The volume per atom, formation energy and band gap shown here for 10 crystals that contain tin come from r2SCAN+D3(BJ) calculations run in the unnamed plane-wave code. Unlike the other columns, the mean atomic mass is simply worked out from each formula.

```
crystal          mean atomic mass (u)  volume per atom (Å³)  formation energy (eV/atom)  band gap (eV)
InCuSn2 (P-6m2)                 103.9                22.925                       0.196            0.0
ZnSnAsP (Cc)                     72.5                23.521                      -0.255            0.8
CdSnO2 (P4mm)                    65.8                16.654                      -1.137            0.7
Hf3SnO8 (Immm)                   65.2                12.395                      -3.306            3.5
MgSn2O3 (Cmme)                   51.6                17.326                      -1.731            0.0
Zn2GeSnN4 (Pc)                   47.3                12.249                      -0.251            1.3
TiSn3O8 (Immm)                   44.3                11.599                      -2.254            2.5
Mg2SnS3 (P-3m1)                  43.9                19.676                      -1.285            1.2
Si4SnC5 (R3m)                    29.1                11.303                      -0.045            1.1
Li2SnF6 (P-31m)                  27.4                10.475                      -3.020            6.4
```

In most cases, the crystals with a higher mean atomic mass also show a larger volume per atom. Compare Hf3SnO8 with Mg2SnS3. Although the mean atomic mass of Hf3SnO8 is higher (65.2 u against 43.9 u), its volume per atom is smaller, at 12.395 Å³ against 19.676 Å³. At 23.521 Å³, the volume per atom of ZnSnAsP is the largest volume per atom here. The smallest volume per atom is that of Li2SnF6, at 10.475 Å³.